Calculated minimum direct gaps for crystals of two elements

The table below lists the minimum direct gaps of 11 crystals of two elements, calculated with B3LYP in VASP. Structural relaxation was done separately with PBEsol, and the relaxed structures were used as input. No calculation is needed for the mean atomic mass, which is fixed by the formula of each crystal.

```
crystal,structure,mean atomic mass (u),minimum direct gap (eV)
K3Bi,Fm-3m,81.6,1.2
MgSe,wurtzite,51.6,4.1
Al2O3,R-3,20.4,8.1
SiO2,P6_222,20.0,7.8
ScN,P6_3/mmc,29.5,2.7
TiO2,P4_2/mnm,26.6,3.7
MgS,rock salt,28.2,5.4
SnO2,P4_2/nmc,50.2,3.1
GaAs,wurtzite,72.3,1.7
SnO2,P6_222,50.2,4.0
TiO2,P3_121,26.6,5.3
```

- The smallest minimum direct gap is obtained for K3Bi (1.2 eV) and the largest minimum direct gap for Al2O3 (8.1 eV).
- A higher mean atomic mass mostly goes together with a smaller minimum direct gap in this table.
- An exception is found for MgSe and ScN: MgSe has the higher mean atomic mass of the two (51.6 u against 29.5 u), yet its minimum direct gap is larger (4.1 eV against 2.7 eV).